PET-MAD-S 1.6 calculations in UPET 0.3.1 supply the mean nearest-neighbour distance and surface energy for the 6 films with (001) faces that contain indium of this table.

| crystal | crystal structure | film | mean nearest-neighbour distance (Å) | surface energy (J/m²) |
|---|---|---|---|---|
| In2MoO6(001) | P4_2/mnm | 19.3 Å | 1.96 | 1.433 |
| Sc2InN3(001) | Immm | 19.2 Å | 2.20 | 2.858 |
| InN(001) | rock salt | 9.3 Å | 2.31 | 0.952 |
| InCl(001) | Cmcm | 6.7 Å | 2.78 | 0.193 |
| InAs(001) | rock salt | 16.9 Å | 2.79 | 0.391 |
| In(001) | bcc | 11.4 Å | 3.20 | 0.475 |

Of the crystals listed, Sc2InN3(001) has the highest surface energy, at 2.858 J/m², and InCl(001) the lowest, at 0.193 J/m². In most cases, a crystal with a higher surface energy has a smaller mean nearest-neighbour distance. In(001) has a higher surface energy than InCl(001) (0.475 J/m² against 0.193 J/m²). Its mean nearest-neighbour distance, at 3.20 Å, is nevertheless larger than the 2.78 Å of InCl(001).